# Calculated mean nearest-neighbour distance and formation energy for crystals of space group P-43m

For 11 crystals of space group P-43m, the table gives the mean nearest-neighbour distance and formation energy as calculated with optB88-vdW using CP2K 2026.2.

| crystal | mean nearest-neighbour distance (Å) | formation energy (eV/atom) |
|---|---|---|
| Si4GeC3 | 2.010 | 0.192 |
| SiSn3C4 | 2.039 | 0.659 |
| Si7C | 2.142 | 0.173 |
| Si4Ge3C | 2.174 | 0.222 |
| Si7Ge | 2.376 | 0.013 |
| Si7Sn | 2.414 | 0.094 |
| Zn4TeS3 | 2.424 | -0.827 |
| SiGe4Sn3 | 2.574 | 0.077 |
| Pt4Si3Ge5 | 2.593 | -0.236 |
| Na2Cd3Se4 | 2.757 | -0.735 |
| Na2Cd3Te4 | 2.955 | -0.571 |

The mean nearest-neighbour distance mostly falls as the formation energy rises across the table. One exception is Pt4Si3Ge5. It has a higher formation energy than Zn4TeS3, -0.236 eV/atom against -0.827 eV/atom, but a larger mean nearest-neighbour distance, 2.593 Å against 2.424 Å. At 2.955 Å, the mean nearest-neighbour distance of Na2Cd3Te4 is the largest in the table. That of Si4GeC3, at 2.010 Å, is the smallest.